The table below gives the mean nearest-neighbour distances of 9 crystals of space group P3_221, which I calculated with LDA in CP2K. The mean atomic mass column comes from the formula alone, not from the calculations.

```
crystal	mean nearest-neighbour distance (Å)	mean atomic mass (u)
Te	2.929	127.6
HgO	2.049	108.3
TeSe	2.691	103.3
Se	2.460	79.0
CdS	2.546	72.2
SiSe2	2.292	62.0
SiS2	2.130	30.7
TiO2	1.792	26.6
CO2	1.385	14.7
```

At the top end of mean nearest-neighbour distance is Te with 2.929 Å. At the bottom end is CO2 with 1.385 Å. Where the mean nearest-neighbour distance is larger, the mean atomic mass tends to be higher too. CdS and HgO go against this: CdS has the larger mean nearest-neighbour distance of the two (2.546 Å against 2.049 Å), yet its mean atomic mass is lower (72.2 u against 108.3 u).